I ran Stillinger-Weber calculations in LAMMPS 22 Jul 2025 for 15 crystals of space group C2 that contain sulfur and collected their bulk modulus, lattice parameter c and density in the table below. These calculations do not tell me whether all of these crystals can be made. Some of them exist only on paper.

| crystal | bulk modulus (GPa) | c (Å) | density (g/cm³) |
|---|---|---|---|
| Hg6TeSe3S2 | 54.76 | 8.580 | 8.1 |
| Hg6TeS5 | 63.21 | 8.421 | 7.8 |
| CdHg5Te2Se2S2 | 50.67 | 6.086 | 7.7 |
| Cd4Hg2Te4SeS | 46.91 | 6.292 | 6.5 |
| Zn4Hg2Te4SeS | 57.70 | 6.000 | 6.4 |
| Cd2HgTeSeS | 50.48 | 6.079 | 6.4 |
| Zn2Cd4Te4SeS | 51.12 | 6.148 | 5.7 |
| Zn6Te4SeS | 74.26 | 5.940 | 5.4 |
| Zn2Cd4Te3S3 | 58.66 | 8.557 | 5.4 |
| Zn6Te2Se3S | 75.80 | 8.192 | 5.2 |
| Zn4Te2SeS | 82.14 | 9.199 | 5.2 |
| Cd6TeS5 | 57.54 | 8.404 | 5.1 |
| Zn6TeSe3S2 | 76.94 | 8.033 | 5.0 |
| Zn2Cd4TeS5 | 66.00 | 8.198 | 4.9 |
| Zn5Te2S3 | 88.35 | 9.028 | 4.8 |

As a rule in this table, a higher density goes together with a lower bulk modulus. One pair that does not fit is Hg6TeS5 (density 7.8 g/cm³, bulk modulus 63.21 GPa) and Zn2Cd4Te4SeS (density 5.7 g/cm³, bulk modulus 51.12 GPa). The density of Hg6TeS5 is higher, and still its bulk modulus is higher. The 6 crystals that contain mercury have a mean density of 7.2 g/cm³, the others one of 5.2 g/cm³.